Values of shear modulus and volume per atom for 9 crystals that contain lead are given below. They were computed with tblite using GFN1-xTB. Mean atomic masses are obtained from the formulas and are independent of the calculations.

```
crystal      structure  shear modulus (GPa)  volume per atom (Å³)  mean atomic mass (u)
Si2Ge3Sn6Pb         C2                   19                29.440                    99
Ge7Pb            I-42m                   29                26.083                    89
Si2Ge5Sn2Pb         C2                   27                26.448                    86
Ge9Pb             Imm2                   29                25.730                    86
Si2Ge4SnPb        Fmm2                   24                26.569                    84
Si5Sn2Pb            Cm                   21                25.750                    73
Si4Ge6SnPb          P1                   32                25.128                    73
Si8GeSn2Pb          Cm                   28                25.092                    62
Ru3PbO8           Cmmm                   37                11.570                    53
```

The data show a general tendency for volume per atom to fall as shear modulus rises. One exception: shear modulus is 27 GPa for Si2Ge5Sn2Pb and 21 GPa for Si5Sn2Pb, while volume per atom is 26.448 Å³ for Si2Ge5Sn2Pb and 25.750 Å³ for Si5Sn2Pb, so the volume per atom of Si2Ge5Sn2Pb is larger despite its higher shear modulus. The highest shear modulus in the table is that of Ru3PbO8 (37 GPa), the lowest that of Si2Ge3Sn6Pb (19 GPa). Mean shear modulus: 25 GPa for the 6 crystals that contain silicon, 32 GPa for the rest.